Calculation record: ionisation energy, electron affinity and band gap of films that contain oxygen

This table contains 12 films that contain oxygen. For each, the ionisation energy, electron affinity and band gap were calculated with LDA in VASP. Structural relaxation was done in advance, with HSE06.

```
crystal            crystal structure    film  ionisation energy (eV)  electron affinity (eV)  band gap (eV)
GaBiTeO6(11-20)                 P312  10.4 Å                    7.34                     5.1          2.202
TaGaO4(010)                     P2/c  16.7 Å                    7.83                     4.6          3.187
ZrO2(110)                     P2_1/c  10.9 Å                    6.24                     2.5          3.722
Ca2Ge3O8(110)                   C2/m   5.1 Å                    7.24                     4.1          3.151
ZnMoO4(110)                     P2/c  10.8 Å                    8.39                     5.9          2.523
Sr2ZnCu2S2O2(100)             I4/mmm   7.9 Å                    4.47                     3.9          0.612
SrO2(100)                       Cmcm  12.9 Å                    4.29                     1.9          2.356
CaO2(010)                       C2/c   7.1 Å                    4.47                     1.9          2.571
HfO2(100)                     P2_1/c  15.1 Å                    7.58                     4.0          3.616
TeO2(100)                   P4_12_12  12.1 Å                    6.01                     3.1          2.944
SrW2O6(010)                     C2/m   4.4 Å                    6.64                     4.3          2.386
Ga2O3(010)                      Pbcn  10.0 Å                    6.99                     6.0          1.033
```

A mean electron affinity of 5.2 eV is found for the 3 crystals that contain gallium, compared with 3.5 eV for the rest. Crystals with a larger electron affinity tend to have a higher ionisation energy. The tendency does not hold for Ga2O3(010) compared with TaGaO4(010). Although the electron affinity of Ga2O3(010) is larger, at 6.0 eV against 4.6 eV, its ionisation energy of 6.99 eV is lower than the 7.83 eV of TaGaO4(010). A further exception concerns Sr2ZnCu2S2O2(100) and ZrO2(110): Sr2ZnCu2S2O2(100) has the larger electron affinity (3.9 eV against 2.5 eV), yet its ionisation energy is lower (4.47 eV against 6.24 eV).